This table lists the band gap and ionisation energy of 13 films with (11-20) faces, which I calculated with PBEsol in VASP.

| crystal | crystal structure | film | band gap (eV) | ionisation energy (eV) |
|---|---|---|---|---|
| CsKBr2(11-20) | P-3m1 | 4.7 Å | 4.418 | 6.162 |
| TaAgO3(11-20) | R-3c | 11.0 Å | 1.862 | 5.681 |
| Al2GaAsP2(11-20) | P3m1 | 5.9 Å | 0.335 | 5.489 |
| Al2AsP(11-20) | R3m | 15.8 Å | 0.975 | 5.482 |
| AlIn2P3(11-20) | P3m1 | 6.1 Å | 0.605 | 5.422 |
| ZnSnTeSe(11-20) | R3m | 4.1 Å | 1.475 | 5.016 |
| In4As2PN(11-20) | R3m | 6.1 Å | 0.529 | 5.006 |
| SiC(11-20) | wurtzite | 12.3 Å, H-capped | 2.497 | 4.992 |
| MnHgSeS(11-20) | P3m1 | 4.1 Å | 0.531 | 4.947 |
| In2SbP(11-20) | – | 9 Å, Sb at the surface | 0.926 | 4.854 |
| ScAl3N4(11-20) | P3m1 | 4.8 Å | 1.934 | 4.821 |
| YH2Cl(11-20) | P6/mmm | 11.4 Å | 1.032 | 4.681 |
| MgZn2P2(11-20) | – | 8 Å, Zn at the surface | 0.900 | 4.636 |

Across this table, the band gap shows no clear dependence on the ionisation energy. Although In4As2PN(11-20) (5.006 eV) and SiC(11-20) (4.992 eV) are close in ionisation energy, their band gap differs clearly, with 0.529 eV for In4As2PN(11-20) against 2.497 eV for SiC(11-20).